For 8 point defects in crystals that contain hafnium we have calculated the maximum shift of a host atom and gap between filled and empty levels with LDA, using VASP, and the results are collected in the following table.

| crystal | crystal structure | defect | max. shift of a host atom (Å) | gap between filled and empty levels (eV) |
|---|---|---|---|---|
| ZrHfO4 | P2_1/c | Zr-on-Hf antisite, cell of 36 atoms | 0.02 | 3.67 |
| ZrHfNi2Sn2 | R3m | Ni vacancy (next to 1 Hf, 4 Sn and 3 Zr), cell of 23 atoms | 0.09 | 0.06 |
| Hf3SnO8 | P3m1 | Sn-on-Hf antisite (site 3 of 3), cell of 36 atoms | 0.02 | 3.23 |
| ZrHf3O8 | P2/m | Zr-on-Hf antisite (site 1 of 2), cell of 24 atoms | 0.02 | 3.77 |
| HfO2 | P4_2/nmc | Hf interstitial, +2.25% biaxial strain in the (001) plane, cell of 25 atoms | 0.20 | 0.96 |
| HfSnO4 | P2_1/m | O vacancy (next to 3 Sn), cell of 23 atoms | 0.28 | 1.40 |
| HfSiSe | P4/nmm | Si-on-Se antisite, −1% biaxial strain in the (001) plane, cell of 24 atoms | 0.04 | 0.00 |
| CaHfO2F2 | R3m | Ca vacancy, cell of 23 atoms | 0.37 | 0.00 |

On the whole, crystals with a larger maximum shift of a host atom tend to have a smaller gap between filled and empty levels, although the trend is not without exceptions. The tendency does not hold for the O vacancy in HfSnO4 and the Si-on-Se antisite in HfSiSe. With a larger maximum shift of a host atom (0.28 Å against 0.04 Å), the O vacancy in HfSnO4 still has a larger gap between filled and empty levels (1.40 eV against 0.00 eV). Among the crystals, 3 contain zirconium. Their maximum shift of a host atom averages 0.04 Å, and that of the others averages 0.18 Å.